# Single layers: electron affinity and mean nearest-neighbour distance

Using r2SCAN+D4 in the unnamed code, electron affinity and mean nearest-neighbour distance were calculated for 11 single layers, and the table gives the results.

```json
[
  {"crystal": "AlCl3", "electron affinity (eV)": 1.976, "mean nearest-neighbour distance (Å)": 2.3239},
  {"crystal": "Bi5SbTe9", "electron affinity (eV)": 4.297, "mean nearest-neighbour distance (Å)": 3.0716},
  {"crystal": "AlIn5TeSe3S2", "electron affinity (eV)": 4.115, "mean nearest-neighbour distance (Å)": 2.5335},
  {"crystal": "CdCl2", "electron affinity (eV)": 3.669, "mean nearest-neighbour distance (Å)": 2.6427},
  {"crystal": "AlN", "electron affinity (eV)": 2.082, "mean nearest-neighbour distance (Å)": 1.7911},
  {"crystal": "BN", "electron affinity (eV)": 0.807, "mean nearest-neighbour distance (Å)": 1.4428},
  {"crystal": "GaSe", "electron affinity (eV)": 3.480, "mean nearest-neighbour distance (Å)": 2.4443},
  {"crystal": "Cu2SO4", "electron affinity (eV)": 3.009, "mean nearest-neighbour distance (Å)": 1.5857},
  {"crystal": "InS", "electron affinity (eV)": 3.614, "mean nearest-neighbour distance (Å)": 2.5250},
  {"crystal": "Sb2Te3", "electron affinity (eV)": 4.156, "mean nearest-neighbour distance (Å)": 3.0273},
  {"crystal": "GaN", "electron affinity (eV)": 2.757, "mean nearest-neighbour distance (Å)": 1.8349}
]
```

On the whole, the crystals with a larger mean nearest-neighbour distance are also those with a larger electron affinity, with some exceptions. Against the trend, the electron affinity of AlCl3 (1.976 eV) is smaller than that of Cu2SO4 (3.009 eV), even though the mean nearest-neighbour distance of AlCl3 is larger, 2.3239 Å against 1.5857 Å. Looking at the electron affinity alone, the range runs from 0.807 eV for BN to 4.297 eV for Bi5SbTe9.